Calculated formation energies for crystals that contain aluminium

The table lists formation energies for 18 crystals that contain aluminium, calculated with SevenNet-0 in SevenNet 0.13.0. The mean atomic mass follows directly from the formula and is not a calculated value.

```
crystal,formation energy (eV/atom),mean atomic mass (u)
AlInBiSb (R3m),-0.031,118
AlIn4Sb5 (I-4),-0.128,110
AlGaInSb3 (Cm),-0.146,96
Nb6AlIn (Pm-3),-0.074,87
Al2Ru5 (R-3m),-0.214,80
HfZn3Al2Ga (C2/m),-0.147,71
Al5Co2Rh3 (C2/m),-0.907,56
LuAlO3 (R3m),-3.334,50
Al2Co2NiCu (P-4m2),0.066,49
Al4CoNi2Ru (R-3m),-0.681,48
La3YAl4O12 (Im-3m),-3.309,40
Al3InP4 (P-43m),-0.537,40
GaAlN2 (P-4m2),-0.987,31
VMnAlB2 (Amm2),-0.608,31
YSc2Al2N5 (C2/m),-1.489,30
Sc2AlInSi4O14 (C2),-2.876,26
ScAlN2 (C2/m),-1.513,25
Al2O3 (R-3c),-3.045,20
```

The formation energy spans -3.334 eV/atom (LuAlO3) to 0.066 eV/atom (Al2Co2NiCu). Where the formation energy is higher, the mean atomic mass is higher in most cases. The comparison between GaAlN2 and LuAlO3 breaks the pattern. The formation energy is -0.987 eV/atom for GaAlN2 and -3.334 eV/atom for LuAlO3, but the mean atomic mass of GaAlN2, 31 u, is lower than the 50 u found for LuAlO3. The mean formation energy is -3.141 eV/atom among the 4 crystals that contain oxygen and -0.528 eV/atom among the rest.